## Table of lattice parameter a and maximum zone-centre phonon frequency without LO shift for crystals of space group Imm2 that contain phosphorus

This table covers 10 crystals of space group Imm2 that contain phosphorus. For each crystal it gives lattice parameter a and maximum zone-centre phonon frequency without LO shift, as calculated with PET-OMat-S in UPET 0.3.1.

| crystal | a (Å) | max. phonon at Γ, no LO shift (cm⁻¹) |
|---|---|---|
| Al3In2P5 | 4.01 | 429.54 |
| GaSb2AsP2 | 3.94 | 305.59 |
| Ga3SbPN | 3.74 | 416.08 |
| In7AsP6 | 4.24 | 319.80 |
| Al3P2N | 3.62 | 638.87 |
| GaIn4Sb2P3 | 4.32 | 295.26 |
| GaIn4Bi2P3 | 4.32 | 286.63 |
| GaIn4As2P3 | 4.21 | 315.41 |
| Al5AsP3N | 3.79 | 509.99 |
| Al7As2P3N2 | 3.73 | 529.84 |

Where the maximum zone-centre phonon frequency without LO shift is higher, the lattice parameter a is usually smaller. Compare In7AsP6 with GaSb2AsP2. The maximum zone-centre phonon frequency without LO shift of In7AsP6 is higher: 319.80 cm⁻¹ against 305.59 cm⁻¹. The lattice parameter a of In7AsP6 is larger: 4.24 Å against 3.94 Å. Averaged over the 4 crystals that contain aluminium, the maximum zone-centre phonon frequency without LO shift is 527.06 cm⁻¹. Averaged over the others, it is 323.13 cm⁻¹. These results say nothing about whether each crystal can be synthesized. Some of the crystals exist only on paper.